What follows is a table of distance to the site's neighbours and substitution energy for 14 arsenic-doped crystals that contain sulfur, computed with MACE at the MACE-MPA-0+D3(BJ) level.

```
crystal,crystal structure,defect,mean distance to neighbours (Å),substitution energy (eV)
Pd3P2S8,P-3m1,"As-doped, cell of 26 atoms",2.25,1.157
ZnS,R3m,"As-doped, cell of 24 atoms",2.36,2.313
Ga4Se3S,P3m1,"As-doped, cell of 32 atoms",2.43,1.463
GaIn3Se3S,P3m1,"As-doped, cell of 32 atoms",2.47,1.375
ZrTiSe2S2,P3m1,"As-doped, cell of 24 atoms",2.53,1.819
WMoSe3S,P3m1,"As-doped, cell of 24 atoms",2.54,1.188
Mo2Se3S,P3m1,"As-doped, cell of 24 atoms",2.54,1.240
WMoSe2S2,P-6m2,"As-doped, cell of 24 atoms",2.55,1.732
MoTeS,P-3m1,"As-doped, −0.8% biaxial strain in the (0001) plane, cell of 24 atoms",2.56,1.305
Zr2Hf3SeS9,Cm,"As-doped, cell of 30 atoms",2.66,2.411
Sn4SeS7,Pm,"As-doped, cell of 24 atoms",2.69,1.687
SbSI,Pnma,"As-doped, cell of 24 atoms",2.72,1.415
BiSb3Te5S,R3m,"As-doped, cell of 40 atoms",2.77,0.525
Bi4Te3S3,–,"As-doped, sheet, cell of 20 atoms",2.80,1.218
```

In this table, the substitution energy and the distance to the site's neighbours show no clear relation to each other. Of all entries, As-doped Bi4Te3S3 has the largest distance to the site's neighbours, at 2.80 Å, while As-doped Pd3P2S8 has the smallest distance to the site's neighbours, at 2.25 Å.